# Band gaps across crystals that contain indium

Table of band gaps for 10 crystals that contain indium. The calculations were done in GPAW with HSE06@PBE. The crystal structures were relaxed beforehand with PBEsol. The mean atomic mass doesn't depend on the calculations at all. It follows from the formula.

| crystal | mean atomic mass (u) | band gap (eV) |
|---|---|---|
| MgInS2I (P2/m) | 66 | 1.778 |
| Zn2InAgS4 (I-42m) | 60 | 2.157 |
| AlInAg2Se4 (I-4) | 84 | 1.466 |
| Lu3InN4 (C2/m) | 87 | 2.167 |
| Al2GaInP4 (I-42m) | 45 | 2.327 |
| YInO3 (P3m1) | 50 | 3.508 |
| Ba2In2O5 (Pmm2) | 65 | 1.915 |
| Sr2In2O5 (Ima2) | 54 | 2.331 |
| Ga3InN4 (Pm) | 48 | 2.134 |
| Al3InO6 (R32) | 29 | 5.476 |

- Roughly speaking, band gap runs against mean atomic mass: a higher mean atomic mass mostly goes with a smaller band gap.
- Compare Lu3InN4 with Ba2In2O5: mean atomic mass is 87 u and 65 u, band gap is 2.167 eV and 1.915 eV. So Lu3InN4 has the higher mean atomic mass but the larger band gap.
- Likewise for YInO3 and Al2GaInP4: with 50 u against 45 u, YInO3 has the higher mean atomic mass, yet YInO3 is the one whose band gap is larger (3.508 eV vs. 2.327 eV).
- If we group the 4 crystals that contain oxygen on their own, their band gap averages 3.308 eV. The others average 2.005 eV.
- The band gap runs from 1.466 eV for AlInAg2Se4 up to 5.476 eV for Al3InO6.